Table of crystals of space group P-4m2 with Poisson's ratio, minimum optical phonon frequency, density and electron mean free path at 300 K

The following table holds calculated Poisson's ratio, minimum optical phonon frequency, density and electron mean free path at 300 K for 11 crystals of space group P-4m2. The unnamed code was used with PBEsol for all of them.

| crystal | Poisson's ratio | min. optical phonon at Γ (cm⁻¹) | density (g/cm³) | electron mean free path at 300 K (nm) |
|---|---|---|---|---|
| Ti2Al2NiCu2Pt | 0.3564 | 68 | 8.2 | 3.83 |
| VAl2Mo5 | 0.2671 | 161 | 8.3 | 8.71 |
| Ti2Al2Cu2PdPt | 0.3769 | 48 | 8.5 | 2.87 |
| Ti2Al2Cu2PtRh | 0.3798 | 63 | 8.6 | 2.13 |
| Al2RuMo5 | 0.2805 | 137 | 9.0 | 5.99 |
| Al2WMo5 | 0.2675 | 143 | 10.0 | 7.27 |
| TiAl2W5 | 0.2708 | 106 | 13.9 | 3.69 |
| NbAl2W5 | 0.2638 | 123 | 14.3 | 8.63 |
| Al2W5Mo | 0.2642 | 126 | 14.7 | 6.09 |
| TaAl2W5 | 0.2633 | 121 | 15.5 | 7.98 |
| TaW7 | 0.3107 | 101 | 18.9 | 10.62 |

The highest Poisson's ratio in the table belongs to Ti2Al2Cu2PtRh, at 0.3798. The lowest belongs to TaAl2W5, at 0.2633. As a rule, a higher minimum optical phonon frequency goes with a lower Poisson's ratio in this table. Not every pair follows the trend. For Al2WMo5, the minimum optical phonon frequency is 143 cm⁻¹ and the Poisson's ratio is 0.2675. For TaAl2W5, they are 121 cm⁻¹ and 0.2633. So Al2WMo5 has the higher minimum optical phonon frequency but the higher Poisson's ratio. Averaged over the 3 crystals that contain copper, the Poisson's ratio is 0.3710. Averaged over the others, it is 0.2735.